Crystals of space group Ccce and their lattice parameter b, mean nearest-neighbour distance and lattice parameter c

For 9 crystals of space group Ccce, this entry gives lattice parameter b, mean nearest-neighbour distance and lattice parameter c as obtained from PBE calculations in the unnamed code.

```
crystal,b (Å),mean nearest-neighbour distance (Å),c (Å)
ZnGa4,11.7803,2.6606,5.625
Ga4Ag,12.3340,2.6768,5.721
Ga4Au,11.8984,2.6719,5.780
IrSn4,11.7003,2.7824,6.348
NiSn4,11.6159,2.7368,6.351
CuSn4,12.0505,2.8058,6.396
PdSn4,11.6645,2.8254,6.530
AuSb4,12.9408,2.8448,6.624
AuSn4,11.9721,2.9136,6.661
```

Sorting the table by mean nearest-neighbour distance does not bring the lattice parameters b into any clear order. The lattice parameter b ranges from 11.6159 Å for NiSn4 to 12.9408 Å for AuSb4. Split by whether they contain tin, the crystals give mean lattice parameters b of 11.8007 Å for the 5 that do and 12.2384 Å for the others.